# Calculated density and volume per atom for crystals of space group P4/nmm

Below you'll find density and volume per atom for 15 crystals of space group P4/nmm. These are calculated values. I used VASP with PBEsol. The mean atomic mass follows from the formula alone. The calculations don't give it.

```json
[
  {"crystal": "ZrGa2Cu", "density (g/cm³)": 7.550, "mean atomic mass (u)": 74, "volume per atom (Å³)": 16.2},
  {"crystal": "ZrPtSiP", "density (g/cm³)": 9.000, "mean atomic mass (u)": 86, "volume per atom (Å³)": 15.9},
  {"crystal": "TiAl", "density (g/cm³)": 3.860, "mean atomic mass (u)": 37, "volume per atom (Å³)": 16.1},
  {"crystal": "BaNiS2", "density (g/cm³)": 5.238, "mean atomic mass (u)": 65, "volume per atom (Å³)": 20.6},
  {"crystal": "NiPdGe", "density (g/cm³)": 9.902, "mean atomic mass (u)": 79, "volume per atom (Å³)": 13.3},
  {"crystal": "SrHCl", "density (g/cm³)": 3.643, "mean atomic mass (u)": 41, "volume per atom (Å³)": 18.9},
  {"crystal": "TiNi", "density (g/cm³)": 6.739, "mean atomic mass (u)": 53, "volume per atom (Å³)": 13.1},
  {"crystal": "MgZnO2", "density (g/cm³)": 5.285, "mean atomic mass (u)": 30, "volume per atom (Å³)": 9.6},
  {"crystal": "ZrTiAg", "density (g/cm³)": 7.403, "mean atomic mass (u)": 82, "volume per atom (Å³)": 18.5},
  {"crystal": "TaVGe", "density (g/cm³)": 11.294, "mean atomic mass (u)": 102, "volume per atom (Å³)": 14.9},
  {"crystal": "LaYN2", "density (g/cm³)": 6.521, "mean atomic mass (u)": 64, "volume per atom (Å³)": 16.3},
  {"crystal": "CrFe", "density (g/cm³)": 8.181, "mean atomic mass (u)": 54, "volume per atom (Å³)": 10.9},
  {"crystal": "Sn2TeSe", "density (g/cm³)": 6.421, "mean atomic mass (u)": 111, "volume per atom (Å³)": 28.7},
  {"crystal": "SrHBr", "density (g/cm³)": 4.468, "mean atomic mass (u)": 56, "volume per atom (Å³)": 20.9},
  {"crystal": "SrHF", "density (g/cm³)": 3.695, "mean atomic mass (u)": 36, "volume per atom (Å³)": 16.1}
]
```

The density ranges from 3.643 g/cm³ for SrHCl to 11.294 g/cm³ for TaVGe. Density and mean atomic mass tend to go together. Where the density is higher, the mean atomic mass is usually higher too. The trend breaks for CrFe and Sn2TeSe. Their densities are 8.181 g/cm³ and 6.421 g/cm³, their mean atomic masses 54 u and 111 u. So CrFe has the higher density but a lower mean atomic mass. Sn2TeSe is less dense than CrFe even though its atoms are heavier. The reason is that they take up more room: 28.7 Å³ per atom against 10.9 Å³.